### Computed formation energy, Fermi velocity and density of states near the Fermi level of crystals of two elements

Below are the formation energy, Fermi velocity and density of states near the Fermi level of 12 crystals of two elements. Every value was computed with SCAN using VASP.

```
crystal             formation energy (eV/atom)  mean Fermi velocity (×10⁵ m/s)  DOS within 0.2 eV of the Fermi level (states/eV per atom)
CoCu2 (fluorite)                        0.5266                           7.779                                                        0.4
CuPt (NiAs type)                        0.3023                           2.912                                                        1.2
TaAs (P6_3/mmc)                         0.1132                           5.190                                                        0.5
Co2Pd (CdI2 type)                       0.0522                           3.895                                                        0.8
NbC (WC type)                          -0.1269                           3.726                                                        0.8
AlAs (rock salt)                       -0.2437                           7.487                                                        0.4
InSe (rock salt)                       -0.4931                           8.492                                                        0.5
NbIr3 (Cu3Au type)                     -0.7605                           6.750                                                        0.3
ZrGe (rock salt)                       -0.8557                           4.898                                                        0.2
ScB2 (P6/mmm)                          -0.8781                           6.280                                                        0.3
ScPt3 (Cu3Au type)                     -1.2292                           4.293                                                        0.6
YTe (WC type)                          -1.4385                           2.838                                                        1.3
```

CoCu2 has the highest formation energy in the table, at 0.5266 eV/atom, while YTe has the lowest formation energy, at -1.4385 eV/atom. Set against each other, the formation energy and the Fermi velocity of these crystals show no clear connection.